## Density and mean nearest-neighbour distance across a set of crystals of space group I4/mmm that contain germanium

For 10 crystals of space group I4/mmm that contain germanium, we calculated the density and mean nearest-neighbour distance with SevenNet-l3i5, running SevenNet 0.13.0. Here is what came out. The mean atomic mass in the table follows from the formula alone, so no calculation was needed for it.

| crystal | density (g/cm³) | mean nearest-neighbour distance (Å) | mean atomic mass (u) |
|---|---|---|---|
| SrCu2Ge2 | 6.3 | 2.649 | 71.99 |
| Zr3GeO8 | 6.0 | 2.164 | 39.52 |
| SrCd2Ge2 | 6.1 | 2.853 | 91.54 |
| SrNi2Ge2 | 6.4 | 2.564 | 70.05 |
| EuNi2Ge2 | 8.0 | 2.543 | 82.92 |
| LaPd2Ge2 | 8.3 | 2.710 | 99.40 |
| GeSn4S5 | 4.9 | 2.794 | 70.78 |
| Ge2BC2 | 5.3 | 1.678 | 36.02 |
| LaCu2Ge2 | 7.4 | 2.633 | 82.25 |
| Zr2GeO6 | 6.0 | 2.176 | 39.01 |

Where the mean nearest-neighbour distance is larger, the mean atomic mass is usually higher too. GeSn4S5 and EuNi2Ge2 go against this. The mean nearest-neighbour distance of GeSn4S5 is larger (2.794 Å versus 2.543 Å), but its mean atomic mass, 70.78 u, is lower than the 82.92 u of EuNi2Ge2. None of the other crystals reaches the mean nearest-neighbour distance of SrCd2Ge2, which is 2.853 Å, and none goes below that of Ge2BC2, which is 1.678 Å.